The table lists the Debye temperature, bulk modulus and longitudinal speed of sound of 10 crystals of space group Imm2, calculated with PET-MAD-S 1.6 in UPET 0.3.1.

```
crystal,elastic Debye temperature (K),bulk modulus (GPa),longitudinal speed of sound (km/s)
HfTi2CN2,663.1,244.4,7.5
Ga3AsN2,467.8,128.1,6.1
GaIn2N3,439.9,151.5,6.0
Hf3Ge3N8,474.9,182.4,5.9
GaIn2P3,326.4,68.6,5.1
HfTiW2Mo2,320.9,176.1,4.7
GaIn2As3,259.6,57.1,4.2
TiAg3,242.4,101.0,4.0
ZnAg3,236.1,87.1,3.6
ZnHg2S3,196.6,60.3,3.6
```

Where the Debye temperature is higher, the bulk modulus is usually higher too. Compare Ga3AsN2 and HfTiW2Mo2: Debye temperature 467.8 K against 320.9 K, bulk modulus 128.1 GPa against 176.1 GPa. Despite the higher Debye temperature, Ga3AsN2 has the lower bulk modulus. GaIn2N3 151.5 GPa, GaIn2P3 68.6 GPa, GaIn2As3 57.1 GPa: one element replaced down the group, the bulk modulus down at each step. GaIn2As3 sits at the bottom in bulk modulus with 57.1 GPa. HfTi2CN2 sits at the top with 244.4 GPa.